This report covers 10 point defects in crystals that contain zirconium. Their distance to the site's neighbours, substitution energy, change in volume per atom and maximum gap near the Fermi level were obtained from PBEsol calculations carried out with the unnamed plane-wave code.

| crystal | crystal structure | defect | mean distance to neighbours (Å) | substitution energy (eV) | change in volume (%) | max. gap near the Fermi level (eV) |
|---|---|---|---|---|---|---|
| SrZrO3 | Pnma | Ta-doped, cell of 40 atoms | 2.014 | 2.30 | -0.679 | 3.6 |
| ZrTiPb2O6 | Pmm2 | In-doped, cell of 40 atoms | 2.639 | 1.13 | -0.107 | 0.8 |
| Ba2ZrSnO6 | P4/mmm | Cl-doped, cell of 40 atoms | 2.475 | 4.30 | 4.424 | 2.6 |
| ZrSe2 | P2_1/c | N-doped, cell of 24 atoms | 2.271 | 1.27 | -3.195 | 0.5 |
| LiZrAlPd | F-43m | Ta-doped, cell of 32 atoms | 2.673 | 1.72 | -0.655 | 0.9 |
| ZrO2 | P2_1/c | Mo-doped, cell of 24 atoms | 2.098 | 5.72 | -1.244 | 2.0 |
| ZrTi2Pb3O9 | P4mm | Ga-doped, cell of 30 atoms | 2.115 | 1.13 | 0.644 | 0.2 |
| ZrZnN2 | P3m1 | P-doped, cell of 36 atoms | 2.460 | 1.29 | 2.610 | 1.7 |
| BaSrZr2O6 | I-42m | Ta-doped, cell of 40 atoms | 2.012 | 2.16 | -0.663 | 3.4 |
| ZrP2S6 | P4_2/m | C-doped, cell of 36 atoms | 1.825 | 2.49 | -3.416 | 1.4 |

Most crystals with a larger maximum gap near the Fermi level also show a higher substitution energy, but this holds as a tendency rather than a rule. Compare Ta-doped SrZrO3 with Mo-doped ZrO2. Although Ta-doped SrZrO3 has a larger maximum gap near the Fermi level (3.6 eV versus 2.0 eV), its substitution energy is lower (2.30 eV versus 5.72 eV). In the maximum gap near the Fermi level column the two ends are Ta-doped SrZrO3 and Ga-doped ZrTi2Pb3O9: Ta-doped SrZrO3 has the largest maximum gap near the Fermi level with 3.6 eV, and Ga-doped ZrTi2Pb3O9 the smallest maximum gap near the Fermi level with 0.2 eV.

We treat the defects as neutral, and the defect energies assume that atoms are exchanged with the pure elements.